## Results for films that contain selenium: electron affinity and ionisation energy

Using VASP 6.6.1 at the PBEsol level, we obtain the electron affinity and ionisation energy of 10 films that contain selenium, listed in the table.

| crystal | crystal structure | film | electron affinity (eV) | ionisation energy (eV) |
|---|---|---|---|---|
| InAgSe2(11-20) | R-3m | 3.9 Å | 3.6 | 5.92 |
| ZnTl2GeSe4(100) | I-42m | 11.9 Å | 5.0 | 5.54 |
| Zn5SeS4(11-20) | R3m | 3.8 Å | 3.2 | 6.06 |
| TaInSe2S2(001) | P2_1/c | 9.5 Å | 4.7 | 4.75 |
| CdSe2O5(001) | C2/c | 10.4 Å | 3.5 | 6.63 |
| HgGeSe2(100) | Pmn2_1 | 7.8 Å | 5.0 | 5.44 |
| Mg3Se2S(100) | I-4m2 | 6.2 Å | 3.3 | 5.89 |
| ZnCdSeS(010) | Pmc2_1 | 21.1 Å | 4.4 | 5.63 |
| OsSe2(010) | Pnnm | 11.9 Å | 4.9 | 4.93 |
| Mg6Te5Se(10-10) | P-3m1 | 10.7 Å | 4.7 | 4.83 |

In most cases a larger electron affinity comes with a lower ionisation energy. A comparison of ZnTl2GeSe4(100) and TaInSe2S2(001) runs against this tendency. ZnTl2GeSe4(100) has the larger electron affinity of the two (5.0 eV against 4.7 eV), while its ionisation energy (5.54 eV) is higher than that of TaInSe2S2(001) (4.75 eV).